**Values of minimum direct gap and ionisation energy for films that contain silicon**

For each of 9 films that contain silicon, the table gives the minimum direct gap and ionisation energy as calculated with PBE in VASP 6.6.1.

| crystal | crystal structure | film | minimum direct gap (eV) | ionisation energy (eV) |
|---|---|---|---|---|
| CaAl2Si2(11-20) | – | 8 Å, Ca at the surface | 0.85 | 3.921 |
| SiGe(11-20) | P-3m1 | 11.9 Å, H-capped | 1.01 | 4.463 |
| SiSn(100) | Pmma | 8.4 Å, H-capped | 1.15 | 4.584 |
| Ga2SiTe(11-20) | P3m1 | 8.3 Å | 0.94 | 4.893 |
| Si3C(100) | Fmm2 | 10.2 Å | 0.61 | 4.956 |
| SiGe3(11-20) | R3m | 4.0 Å, H-capped | 2.09 | 4.993 |
| Si3Ge(010) | P2_1/m | 3.9 Å, H-capped | 3.10 | 5.582 |
| SiGeO4(010) | Pc | 14.3 Å | 2.83 | 8.007 |
| SnSiO4(110) | C222_1 | 15.8 Å | 2.69 | 8.258 |

The minimum direct gap ranges from 0.61 eV for Si3C(100) to 3.10 eV for Si3Ge(010). The table shows a broad positive relation between minimum direct gap and ionisation energy: a larger minimum direct gap usually accompanies a higher ionisation energy. The trend does not hold for SiGe(11-20) relative to Si3C(100): minimum direct gap 1.01 eV against 0.61 eV, ionisation energy 4.463 eV against 4.956 eV. The crystal with the larger minimum direct gap thus has the lower ionisation energy.